Computed mean nearest-neighbour distance and formation energy for crystals that contain tin

The following table presents calculated values of the mean nearest-neighbour distance and formation energy for 8 crystals that contain tin. The calculations were performed in Quantum ESPRESSO with rVV10. Unlike the other columns, the mean atomic mass is not calculated but is determined by the formula alone.

| crystal | structure | mean nearest-neighbour distance (Å) | formation energy (eV/atom) | mean atomic mass (u) |
|---|---|---|---|---|
| Mo3SnTe8 | Pmm2 | 2.820 | −0.005 | 118.9 |
| GeSnTeSe | Pm | 2.776 | −0.245 | 99.5 |
| Ge2Sn2TeSe2S | Pm | 2.689 | −0.315 | 87.5 |
| GeSnSe2 | Pmc2_1 | 2.656 | −0.369 | 87.3 |
| SnS | Pnma | 2.683 | −0.604 | 75.4 |
| ReSnS4 | P-6m2 | 2.532 | −0.244 | 72.2 |
| MoSnS4 | P-6m2 | 2.540 | −0.496 | 57.1 |
| GeSnS4 | I4_1/a | 2.301 | −0.426 | 53.3 |

The mean nearest-neighbour distance ranges from 2.301 Å for GeSnS4 to 2.820 Å for Mo3SnTe8. In most cases, a larger mean nearest-neighbour distance is accompanied by a higher mean atomic mass. The tendency does not hold for SnS and GeSnSe2. The mean nearest-neighbour distance is 2.683 Å for SnS and 2.656 Å for GeSnSe2, but the mean atomic mass of SnS, 75.4 u, is lower than the 87.3 u of GeSnSe2.